Here we collect elastic constant C33, volume per atom and formation energy of 7 crystals of space group I-4m2 that contain sulfur, each value calculated with PET-OMAD-S using UPET.

\begin{tabular}{lrrr}
\hline
crystal & C33 (GPa) & volume per atom (Å³) & formation energy (eV/atom) \\
\hline
ZnHg2SeS2 & 77.42 & 24.1 & -0.38 \\
Zn3Te2S & 77.66 & 24.9 & -0.50 \\
MgHg2SeS2 & 60.35 & 25.4 & -0.59 \\
Cd4HgSeS4 & 67.78 & 25.5 & -0.53 \\
Cd5Te2SeS2 & 59.13 & 29.0 & -0.49 \\
Cd3Te2S & 54.04 & 30.8 & -0.44 \\
Hg3Te2S & 52.81 & 31.3 & -0.13 \\
\hline
\end{tabular}

The elastic constant C33 spans from 52.81 GPa for Hg3Te2S to 77.66 GPa for Zn3Te2S. We see a general tendency for a larger volume per atom to go with a lower elastic constant C33. Not every pair follows the pattern. For Zn3Te2S and ZnHg2SeS2, the volumes per atom are 24.9 Å³ and 24.1 Å³, so Zn3Te2S has the larger volume per atom, yet the elastic constants C33 are 77.66 GPa and 77.42 GPa, and the elastic constant C33 of Zn3Te2S is the higher one. We follow one element down its group while the rest stays fixed: Zn3Te2S 77.66 GPa, Cd3Te2S 54.04 GPa, Hg3Te2S 52.81 GPa. The elastic constant C33 drops at every step.